# Maximum atomic spin moments of selected crystals that contain selenium

The table lists the maximum atomic spin moments of 6 crystals that contain selenium, calculated with PBE in GPAW with local orbitals. The mean atomic mass is fixed by the formula and is not an output of the calculations.

| crystal | structure | mean atomic mass (u) | max. spin moment of an atom (μB) |
|---|---|---|---|
| MgMnSe2 | Cm | 59.3 | 4.29 |
| LiMn2Se4 | spinel | 61.8 | 3.41 |
| Mn5PbTe5Se | P3m1 | 99.9 | 4.29 |
| Mn2BeSeS2 | P3m1 | 43.7 | 4.21 |
| MnZnSeS | P3m1 | 57.8 | 4.29 |
| TlFe3Se3 | P6_3/m | 87.0 | 1.99 |

The maximum atomic spin moment and the mean atomic mass appear unrelated for these crystals.